Net spin moment per atom and density of crystals of four elements

For 6 crystals of four elements, the net spin moment per atom and density below were computed with PBE using CP2K 2026.2. With PBE, volumes usually come out slightly above measured ones, densities slightly below.

| crystal | net moment per atom (μB) | density (g/cm³) |
|---|---|---|
| TiCo6Si3Ge3 (P3m1) | 0.02 | 7.239 |
| Ti3Pb3S2O2 (C2) | 0.12 | 6.989 |
| ZrCoNiSi2 (I-4m2) | 0.19 | 6.397 |
| Ba2ZnOsO6 (Fm-3m) | 0.20 | 7.522 |
| ZrNbCrN3 (Imm2) | 0.41 | 7.099 |
| Sr2CrAuO4 (P4/mmm) | 0.49 | 6.710 |

Here net spin moment per atom and density vary without a clear connection. At the extremes of density stand Ba2ZnOsO6 with 7.522 g/cm³ and ZrCoNiSi2 with 6.397 g/cm³.